The table below lists the distance to the site's neighbours and change in volume per atom of 14 point defects in crystals that contain gallium, all calculated with PBEsol in VASP.

```
crystal,crystal structure,defect,mean distance to neighbours (Å),change in volume (%)
GaInAu,half-Heusler,"Pb-doped, cell of 24 atoms",2.8231,1.141
GaInSb2,R3m,"Mg-doped, cell of 28 atoms",2.7906,0.276
Ga4In3As5P2,R3m,6.67% Te,2.7607,1.941
AlGa2Sb2As,P2_1,"Ge-doped, cell of 24 atoms",2.6721,0.585
AlGaInSb3,Pmm2,"Se-doped, cell of 24 atoms",2.5918,-0.874
ThGa2,I4_1/amd,"25% In, +1.6% biaxial strain in the (001) plane",2.5484,4.191
Ga2SbAs,P3m1,"S-doped, cell of 36 atoms",2.5188,0.223
GaInSbAs,Pmm2,"25% Zn, −2.4% biaxial strain in the (100) plane",2.5149,-0.630
AlGaInAs3,P3m1,25% Si,2.4463,0.422
Ga2AsP,Cm,25% Si,2.3791,-0.601
GaN,Cmc2_1,"6.25% C, −1.5% biaxial strain in the (11-20) plane",1.9362,0.446
Ga2InN3,P6_3mc,"Ti-doped, cell of 36 atoms",1.9274,-0.806
AlGaO3,P2_1,16.7% N,1.8876,3.592
Al2Ga2SiO8,Cm,12.5% N,1.8725,2.166
```

If we sort the crystals by change in volume per atom, the distance to the site's neighbours values come out in no recognisable order. Reading down the change in volume per atom column, ThGa2 with 25% In has the largest value at 4.191 %, and Se-doped AlGaInSb3 has the smallest at -0.874 %.